## Calculated volume per atom, formation energy and net spin moment per atom of crystals of space group P-6

For 13 crystals of space group P-6, the volume per atom, formation energy and net spin moment per atom were determined by calculation. The method was PBE+U and the code was VASP. The mean atomic mass is not a calculated quantity but follows directly from the chemical formula.

```
crystal       volume per atom (Å³)  formation energy (eV/atom)  net moment per atom (μB)  mean atomic mass (u)
BaSr2Cr6O12                   11.8                       -2.54                      0.86                 38.88
Eu2Ni12SiP6                   12.8                       -0.67                      0.00                 58.20
Gd2Mn12As3P4                  13.8                       -0.54                      0.51                 62.97
BaCa2V6O12                    11.6                       -2.76                      0.00                 34.05
BaCa2Co6O12                   11.1                       -1.81                      0.00                 36.34
BaCr6Cd2O12                   11.3                       -2.21                      0.86                 41.24
Eu2Ni12As4P3                  13.7                       -0.54                      0.00                 66.71
Eu7Cl2F12                     16.9                       -3.96                      2.33                 64.89
Eu2Ni9Cu3P7                   13.2                       -0.57                      0.00                 59.03
Eu7BrClF12                    17.1                       -3.92                      2.33                 67.00
Sr2CaCr6O12                   11.4                       -2.54                      0.86                 34.25
Ba6EuCl2F12                   19.6                       -4.03                      0.33                 60.71
GdZrCo12P7                    11.8                       -0.80                      0.08                 55.83
```

On the whole, the data show a positive tendency, with a larger volume per atom mostly found alongside a higher mean atomic mass. One exception is Eu2Ni12As4P3 relative to Ba6EuCl2F12. The mean atomic mass is 66.71 u for Eu2Ni12As4P3 and 60.71 u for Ba6EuCl2F12, but the volume per atom of Eu2Ni12As4P3, 13.7 Å³, is smaller than the 19.6 Å³ of Ba6EuCl2F12. Values of the volume per atom range from 11.1 Å³ for BaCa2Co6O12 to 19.6 Å³ for Ba6EuCl2F12. Eu2Ni12As4P3 and Eu7BrClF12 have nearly the same mean atomic mass (66.71 u and 67.00 u) but clearly different values of the volume per atom (13.7 Å³ and 17.1 Å³).